**Band gap, surface energy and mean nearest-neighbour distance of films that contain magnesium**

We worked through 10 films that contain magnesium in VASP, computing the band gap, surface energy and mean nearest-neighbour distance of each with r2SCAN, and the results went into the table below.

| crystal | crystal structure | film | band gap (eV) | surface energy (J/m²) | mean nearest-neighbour distance (Å) |
|---|---|---|---|---|---|
| MgZnO2(010) | Cmmm | 3.9 Å | 0.000 | 3.583 | 1.9022 |
| MgZn2CdO4(010) | Amm2 | 7.9 Å | 0.000 | 2.628 | 1.9101 |
| MgGaNi2(110) | Heusler | 6.2 Å | 0.000 | 1.365 | 2.4578 |
| Mg2Cu3Si(10-10) | P6_3/mmc | 12.9 Å | 0.000 | 1.358 | 2.5344 |
| Mg2Cu(010) | Fddd | 8.9 Å | 0.000 | 1.096 | 2.5922 |
| MgCuSb(110) | half-Heusler | 6.5 Å | 0.000 | 0.872 | 2.6027 |
| MgZn2(10-10) | P6_3/mmc | 8.9 Å | 0.000 | 0.902 | 2.6857 |
| MgCdSe2(11-20) | R-3m | 5.9 Å | 0.000 | 0.818 | 2.7025 |
| MgTe(001) | rock salt | 9.0 Å | 1.029 | 0.309 | 2.8992 |
| YMgTl(10-10) | P-62m | 19.4 Å | 0.000 | 1.263 | 3.0104 |

For mean nearest-neighbour distance, the range ran from 1.9022 Å for MgZnO2(010) up to 3.0104 Å for YMgTl(10-10). We saw mean nearest-neighbour distance run against surface energy in the main, so that a higher surface energy usually went with a smaller mean nearest-neighbour distance. YMgTl(10-10) and MgCuSb(110) were among the cases that broke the trend. With 1.263 J/m², YMgTl(10-10) had a surface energy that was higher than the 0.872 J/m² of MgCuSb(110), and still its mean nearest-neighbour distance of 3.0104 Å was larger than the 2.6027 Å of MgCuSb(110).